### Results for point defects in crystals that contain copper: defect formation energy and maximum shift of a host atom

The table lists the defect formation energy and maximum shift of a host atom of 8 point defects in crystals that contain copper, which I calculated with MACE-MPA-0 in MACE.

```
crystal     crystal structure                                             defect  defect formation energy (eV)  max. shift of a host atom (Å)
MgCuAs                 P4/nmm                  As interstitial, cell of 25 atoms                         3.088                           1.22
In5CuO8                 F-43m         In vacancy (6-fold site), cell of 27 atoms                         3.612                           0.48
Cu3SbSe4                I-42m  Sb-on-Cu antisite (site 1 of 2), cell of 32 atoms                         1.028                           0.36
Cu2ZnSnSe4              I-42m                Cu-on-Sn antisite, cell of 32 atoms                         1.134                           0.19
Ba2YCu3O8              P4/mmm          O vacancy (site 3 of 3), cell of 27 atoms                        -0.133                           0.19
Cu2H                     R-3m                       Cu vacancy, cell of 35 atoms                         0.473                           0.17
CaLaCu4Ge4               C2/m         Cu vacancy (site 2 of 2), cell of 29 atoms                         0.730                           0.13
Al2Cu            antifluorite                  Al interstitial, cell of 25 atoms                         0.923                           0.12
```

The largest maximum shift of a host atom I found is that of the As interstitial in MgCuAs (1.22 Å). The smallest maximum shift of a host atom is that of the Al interstitial in Al2Cu (0.12 Å). In general, where the maximum shift of a host atom is larger, the defect formation energy tends to be higher too. This does not hold for the O vacancy in Ba2YCu3O8 and the Al interstitial in Al2Cu. With 0.19 Å against 0.12 Å, the O vacancy in Ba2YCu3O8 has the larger maximum shift of a host atom, yet its defect formation energy is lower: -0.133 eV against 0.923 eV.